**Table of Young's modulus, elastic constant C11 and lattice parameter a for a set of crystals with the cubic perovskite structure**

For this screening we calculated the Young's modulus, elastic constant C11 and lattice parameter a of 11 crystals with the cubic perovskite structure using PET-OMat-S as implemented in UPET, and the results are collected in the table.

```
crystal  Young's modulus (GPa)  C11 (GPa)   a (Å)
CsHgCl3                   28.4       44.8  5.3998
CsBiO3                   141.2      173.2  4.4210
LaTlO3                   105.0      227.4  4.3027
SmAuO3                    49.3      251.2  4.1278
SrMoO3                   139.6      215.8  4.0662
KTaO3                    297.8      407.8  4.0267
RuPbO3                   139.7      227.1  3.9903
NaTaO3                   275.9      436.0  3.9795
SrRuO3                   160.4      237.9  3.9696
YVO3                     157.6      270.0  3.8898
TiVO3                    153.1      283.0  3.8567
```

KTaO3 stands out with the highest Young's modulus in the table (297.8 GPa), and CsHgCl3 has the lowest Young's modulus (28.4 GPa). The Young's modulus and the elastic constant C11 follow each other fairly well. A higher Young's modulus usually means a higher elastic constant C11. Compare CsBiO3 with SmAuO3: the Young's modulus is higher for CsBiO3 (141.2 GPa against 49.3 GPa), while the elastic constant C11 is lower (173.2 GPa against 251.2 GPa). The same happens with SrRuO3 and TiVO3. Although SrRuO3 has the higher Young's modulus of the two (160.4 GPa versus 153.1 GPa), its elastic constant C11 is lower, with 237.9 GPa for SrRuO3 against 283.0 GPa for TiVO3.